The outward shift of the neighbours, maximum shift of a host atom and maximum gap near the Fermi level of 11 point defects in crystals that contain germanium are listed below. They were computed with Quantum ESPRESSO, using PBEsol.

| crystal | crystal structure | defect | mean outward shift of neighbours (Å) | max. shift of a host atom (Å) | max. gap near the Fermi level (eV) |
|---|---|---|---|---|---|
| Ga4GeO8 | C2/m | O vacancy (next to 4 Ga), cell of 25 atoms | −0.066 | 0.5 | 1.8 |
| ZrTi2GeO8 | Cm | O vacancy (site 3 of 8), cell of 35 atoms | −0.096 | 0.2 | 1.7 |
| Zr2SiGeO8 | I-4 | Zr vacancy (site 2 of 2), cell of 23 atoms | 0.202 | 0.5 | 3.2 |
| Hf4Ti2SiGeO16 | P-4m2 | O vacancy (site 2 of 4), cell of 23 atoms | −0.138 | 0.1 | 2.8 |
| Mg2SiGeO6 | R3 | Ge vacancy, cell of 39 atoms | 0.193 | 0.3 | 3.8 |
| TiGeO4 | F-43m | Ti vacancy, cell of 23 atoms | −0.096 | 0.1 | 3.5 |
| GeSnO4 | Cmmm | Ge vacancy, cell of 23 atoms | 0.141 | 0.2 | 1.4 |
| Si2GeN4 | Pm | Si vacancy (site 3 of 4), cell of 27 atoms | 0.117 | 0.2 | 2.7 |
| Si2Ge3SnN8 | Imm2 | Ge vacancy (6-fold site), cell of 27 atoms | 0.144 | 0.2 | 1.6 |
| Ge2SiN4 | Pm | Ge vacancy (site 4 of 4), cell of 27 atoms | 0.001 | 0.2 | 2.0 |
| SiGeO4 | Pmmm | Ge-on-Si antisite (site 1 of 2), cell of 36 atoms | 0.068 | 0.1 | 2.9 |

Of all crystals in the table, the Ge vacancy in Mg2SiGeO6 has the largest maximum gap near the Fermi level, at 3.8 eV. The smallest maximum gap near the Fermi level belongs to the Ge vacancy in GeSnO4, at 1.4 eV. No clear link between the outward shift of the neighbours and the maximum gap near the Fermi level can be seen here.